For 6 crystals of space group C222 we collect here the band gaps, obtained from calculations with PBE in GPAW with local orbitals. Before these calculations, all structures were relaxed with r2SCAN. Only the mean atomic mass is not a calculated quantity here. It is determined by the chemical formula.

| crystal | band gap (eV) | mean atomic mass (u) |
|---|---|---|
| AuPdBi8 | 0.0 | 198 |
| AuPdSn8 | 0.0 | 125 |
| Si2SnO6 | 3.4 | 30 |
| TiSi2O6 | 4.0 | 22 |
| Si2GeO6 | 4.8 | 25 |
| Si2CO6 | 6.2 | 18 |

On the whole, the band gap is smaller in crystals whose mean atomic mass is higher, although not in every case. One exception is Si2GeO6: its mean atomic mass of 25 u is higher than that of TiSi2O6 (22 u), but its band gap, 4.8 eV, is larger than the 4.0 eV of TiSi2O6.